The table below lists the maximum zone-centre phonon frequency without LO shift, density and minimum optical phonon frequency of 18 crystals of space group P-43m, as calculated with PET-OMat-S in UPET.

| crystal | max. phonon at Γ, no LO shift (cm⁻¹) | density (g/cm³) | min. optical phonon at Γ (cm⁻¹) |
|---|---|---|---|
| Fe4P | 416.6 | 6.15 | -70.4 |
| Ag3AuCl4 | 193.6 | 4.98 | -35.3 |
| CuAg3Cl4 | 217.6 | 4.33 | 17.8 |
| Hg4Se3S | 212.9 | 7.45 | 20.4 |
| AlIn3Sb4 | 271.4 | 5.11 | 34.7 |
| Sn7C | 405.5 | 5.67 | 40.7 |
| ZnCd3Se4 | 178.4 | 5.28 | 43.2 |
| Na3SrYSe4 | 226.9 | 3.15 | 45.8 |
| TaCu3Se4 | 267.5 | 6.12 | 69.3 |
| Al4SbAs3 | 372.9 | 3.75 | 80.2 |
| Al4Sb3N | 451.6 | 4.30 | 80.8 |
| Si7Sn | 474.1 | 2.97 | 97.6 |
| Ga3SbN4 | 539.0 | 5.93 | 101.0 |
| Be4Se3S | 611.3 | 3.81 | 142.4 |
| Ga3InN4 | 630.1 | 6.18 | 147.2 |
| AlB3P4 | 693.1 | 2.72 | 213.9 |
| B4PN3 | 1127.1 | 3.27 | 462.4 |
| SiC7 | 1195.3 | 3.35 | 519.9 |

A higher minimum optical phonon frequency is usually accompanied by a higher maximum zone-centre phonon frequency without LO shift in this table. An exception is ZnCd3Se4 compared with Fe4P. Its minimum optical phonon frequency is higher: 43.2 cm⁻¹ versus -70.4 cm⁻¹. Its maximum zone-centre phonon frequency without LO shift is lower: 178.4 cm⁻¹ versus 416.6 cm⁻¹. The negative entries among the phonon frequencies represent imaginary modes, and a structure that has them is not stable in the form for which they were computed.